Below are the band gap and volume per atom of 9 crystals that contain hafnium. None of these numbers are measured. They come from SCAN calculations done in VASP 6.6.1.

\begin{tabular}{lrrr}
\hline
crystal & structure & band gap (eV) & volume per atom (Å³) \\
\hline
Sc2Hf4FeSb2 & Amm2 & 0.00 & 20.376 \\
Hf2CdAg & P4mm & 0.00 & 19.925 \\
Hf2Al3Pd & R-3m & 0.00 & 16.584 \\
HfSnO3 & P4mm & 1.65 & 13.848 \\
MgHfO3 & P4mm & 2.68 & 13.406 \\
ScHfCo4 & F-43m & 0.00 & 12.791 \\
Hf3TiO8 & P2/m & 2.75 & 11.793 \\
MgHfZnSnO6 & R3 & 3.80 & 11.218 \\
Mg4HfSiO8 & C2/m & 3.99 & 10.535 \\
\hline
\end{tabular}

On the whole, the band gap goes down as the volume per atom goes up: where the volume per atom is larger, the band gap is usually smaller. An example that does not fit is HfSnO3 against ScHfCo4: 13.848 Å³ against 12.791 Å³ in volume per atom, but 1.65 eV against 0.00 eV in band gap, so the band gap of HfSnO3 is larger. Splitting the table helps here: the 5 crystals that contain oxygen average 2.97 eV in band gap, the others 0.00 eV.